Crystals that contain selenium: maximum atomic spin moments

Listed below are the maximum atomic spin moments of 17 crystals that contain selenium, as calculated in SIESTA with LDA. The crystal structures used in these calculations had previously been relaxed with rev-vdW-DF2. Whereas the other quantities were calculated, the mean atomic mass is fixed by the chemical formula.

| crystal | mean atomic mass (u) | max. spin moment of an atom (μB) |
|---|---|---|
| MnGeP2Se6 (C2) | 66.3 | 4.232 |
| FeCuTeSe (Pmm2) | 81.5 | 2.840 |
| CrTl2Ni3Se4 (P-4m2) | 95.3 | 2.821 |
| CrPtSe4 (P-3m1) | 93.8 | 2.675 |
| CrSeS (P3m1) | 54.3 | 2.273 |
| CrAsSe4 (P2/m) | 73.8 | 2.205 |
| FeSe (NiAs type) | 67.4 | 2.058 |
| FeSbSe4 (P-6m2) | 82.2 | 2.041 |
| VPtSnSe6 (P3m1) | 93.2 | 1.542 |
| FeSe (wurtzite) | 67.4 | 1.310 |
| VSnSe3S (P3m1) | 73.1 | 1.258 |
| VSnSe2S2 (P-3m1) | 65.3 | 1.229 |
| VWTe3Se (P3m1) | 116.1 | 0.817 |
| FeSe (zinc blende) | 67.4 | 0.267 |
| Fe2NiSe3 (P2_1/m) | 67.9 | 0.002 |
| VWSe3S (P3m1) | 84.0 | 0.001 |
| Re2SeS3 (P3m1) | 91.3 | 0.001 |

Among the 4 crystals that contain chromium, the maximum atomic spin moment averages 2.494 μB, whereas the remaining crystals average 1.354 μB. The mean atomic mass does not appear to follow the maximum atomic spin moment in any consistent way across this set of crystals.